**Summary of maximum atomic spin moment and maximum shift of a host atom in point defects in crystals that contain nickel**

Using the unnamed code with PBE, we computed maximum atomic spin moment and maximum shift of a host atom for 17 point defects in crystals that contain nickel. The values follow.

| crystal | crystal structure | defect | max. spin moment of an atom (μB) | max. shift of a host atom (Å) |
|---|---|---|---|---|
| MnNi6O8 | Fm-3m | Mn-on-Ni antisite, cell of 30 atoms | 3.729 | 0.05 |
| MnCoNi6 | P4/mmm | Co vacancy, cell of 31 atoms | 3.267 | 0.02 |
| Fe3CoNi8 | Cmmm | Ni vacancy (site 1 of 3), cell of 23 atoms | 2.909 | 0.07 |
| Fe7Co6Ni | P2/m | Co vacancy (site 2 of 3), cell of 27 atoms | 2.849 | 0.11 |
| Fe2CoNi5 | Pmmm | Fe-on-Co antisite, cell of 32 atoms | 2.845 | 0.02 |
| MnNi6Se8 | Fm-3m | Se vacancy (5-fold site), cell of 29 atoms | 2.829 | 0.45 |
| Fe2Ni3 | R-3m | Ni vacancy (next to 12 Ni), cell of 34 atoms | 2.559 | 0.03 |
| Cs2CoNiCl6 | P-3m1 | Cs interstitial, cell of 31 atoms | 2.403 | 1.13 |
| MnNiP | P-62m | P-on-Mn antisite, cell of 27 atoms | 2.254 | 0.39 |
| Co2Ni2SiGe | Pm | Co-on-Ge antisite (next to 6 Co and 4 Ni), cell of 24 atoms | 1.943 | 0.11 |
| FeNiB2 | Pmn2_1 | B vacancy (next to 2 B, 3 Fe and 4 Ni), cell of 31 atoms | 1.140 | 0.06 |
| NiAgO2 | R-3m | Ag vacancy, cell of 27 atoms | 1.066 | 0.09 |
| YNiO3 | Pnma | Y vacancy, cell of 39 atoms | 0.578 | 0.21 |
| V2CoNiSi2 | P-4m2 | Si-on-Ni antisite, cell of 24 atoms | 0.463 | 0.05 |
| NiAu | R-3m | Au-on-Ni antisite, cell of 32 atoms | 0.423 | 0.08 |
| VNi3 | I4/mmm | Ni-on-V antisite, cell of 36 atoms | 0.350 | 0.03 |
| Ni3W2Si | P6_3/mmc | Si-on-Ni antisite, cell of 36 atoms | 0.225 | 0.09 |

Sorting by the maximum shift of a host atom gives no clear trend in the maximum atomic spin moment.